This table collects calculated values of mean nearest-neighbour distance and surface energy for 16 films with (11-20) faces that contain silver. The calculations used MACE-MPA-0 as implemented in MACE.

```
crystal            crystal structure   film  mean nearest-neighbour distance (Å)  surface energy (J/m²)
AlAgO2(11-20)               P6_3/mmc  7.2 Å                                 1.91                   1.09
ScAgS2(11-20)                    R3m  7.5 Å                                 2.45                   0.47
RhAgO2(11-20)                   R-3m  4.7 Å                                 2.02                   1.11
AlCuAg(11-20)                   P3m1  4.2 Å                                 2.55                   0.97
AgSbTeSe(11-20)                 P3m1  6.4 Å                                 2.69                   0.19
CoAg(11-20)                  WC type  9.5 Å                                 2.49                   0.70
AlAg(11-20)                  WC type  4.4 Å                                 2.68                   0.84
AgAu2Pd(11-20)                 P-6m2  7.2 Å                                 2.79                   1.02
Li2Ag(11-20)                     R3m  5.9 Å                                 2.68                   0.56
LaCuAg(11-20)                  P-6m2  4.6 Å                                 2.83                   0.85
Cd2AgAuSb2(11-20)                R3m  9.4 Å                                 2.84                   0.46
AgAu(11-20)                  WC type  8.7 Å                                 2.83                   0.82
Ag3Pd(11-20)                   P-6m2  5.6 Å                                 2.79                   0.99
InAgGe2O6(11-20)                 R-3  5.2 Å                                 1.88                   0.38
La2CuAgSi2(11-20)              P-6m2  4.2 Å                                 2.59                   1.02
Sr2Ag2PbAs(11-20)              P-6m2  7.1 Å                                 2.88                   0.61
```

The mean nearest-neighbour distance and the surface energy show no clear relation in this table. Among these crystals, Sr2Ag2PbAs(11-20) reaches the largest mean nearest-neighbour distance. The crystal with the smallest mean nearest-neighbour distance is InAgGe2O6(11-20).